Crystals of space group P4/m that contain germanium: volume per atom, lattice parameter c and formation energy

This table covers 10 crystals of space group P4/m that contain germanium. For each, it gives the volume per atom, lattice parameter c and formation energy. We calculated them with PBE in VASP.

<table>
<tr><th>crystal</th><th>volume per atom (Å³)</th><th>c (Å)</th><th>formation energy (eV/atom)</th></tr>
<tr><td>Cs2GePbI6</td><td>47.16</td><td>6.34</td><td>-1.04</td></tr>
<tr><td>Dy7InCo4Ge12</td><td>18.87</td><td>4.21</td><td>-0.68</td></tr>
<tr><td>Ho7InCo4Ge12</td><td>18.72</td><td>4.19</td><td>-0.68</td></tr>
<tr><td>Tm7InNi4Ge12</td><td>18.55</td><td>4.20</td><td>-0.67</td></tr>
<tr><td>Tm7InCo4Ge12</td><td>18.44</td><td>4.17</td><td>-0.66</td></tr>
<tr><td>Pr7InFe4Ge12</td><td>20.87</td><td>4.37</td><td>-0.58</td></tr>
<tr><td>Dy7Mn4HgGe12</td><td>19.60</td><td>4.21</td><td>-0.56</td></tr>
<tr><td>Ca7Ni4Ge13</td><td>19.52</td><td>4.34</td><td>-0.51</td></tr>
<tr><td>Dy7V4InGe12</td><td>20.50</td><td>4.20</td><td>-0.51</td></tr>
<tr><td>Ca7Fe4Ge13</td><td>19.74</td><td>4.36</td><td>-0.41</td></tr>
</table>

The volume per atom tends to follow the lattice parameter c. When the lattice parameter c is larger, the volume per atom is mostly larger. Ca7Ni4Ge13 and Dy7V4InGe12 break the pattern. The lattice parameter c is 4.34 Å for Ca7Ni4Ge13 and 4.20 Å for Dy7V4InGe12. The volume per atom is 19.52 Å³ for Ca7Ni4Ge13 and 20.50 Å³ for Dy7V4InGe12, so that of Ca7Ni4Ge13 is smaller. Crystals that contain indium number 6. On average their lattice parameter c is 4.22 Å, against 4.81 Å for the others.

Calculations of this kind cannot tell whether each crystal can be made. Some of them are known only on paper.